Listed below are the distance to the site's neighbours and change in volume per atom of 6 copper-doped crystals that contain arsenic. All values were obtained from r2SCAN calculations in the unnamed plane-wave code.

| crystal | crystal structure | defect | mean distance to neighbours (Å) | change in volume (%) |
|---|---|---|---|---|
| Ba2ZnAsN | P2_1/m | Cu-doped, cell of 40 atoms | 1.88 | -0.3 |
| NaZnAs | P4/nmm | Cu-doped, cell of 24 atoms | 2.55 | -1.4 |
| LaPd2As2 | I4/mmm | Cu-doped, cell of 25 atoms | 2.48 | -0.5 |
| MgGeAs2 | I-42d | Cu-doped, cell of 40 atoms | 2.36 | -0.5 |
| GaAs | zinc blende | Cu-doped, cell of 32 atoms | 2.36 | -0.8 |
| ZnSnAs2 | I-42d | Cu-doped, cell of 32 atoms | 2.38 | -0.8 |

The change in volume per atom ranges from -1.4 % for Cu-doped NaZnAs to -0.3 % for Cu-doped Ba2ZnAsN. In general, the distance to the site's neighbours is smaller where the change in volume per atom is larger. One deviation concerns Cu-doped LaPd2As2 and Cu-doped GaAs: with -0.5 % against -0.8 %, Cu-doped LaPd2As2 has the larger change in volume per atom, yet its distance to the site's neighbours, 2.48 Å, is larger than the 2.36 Å of Cu-doped GaAs.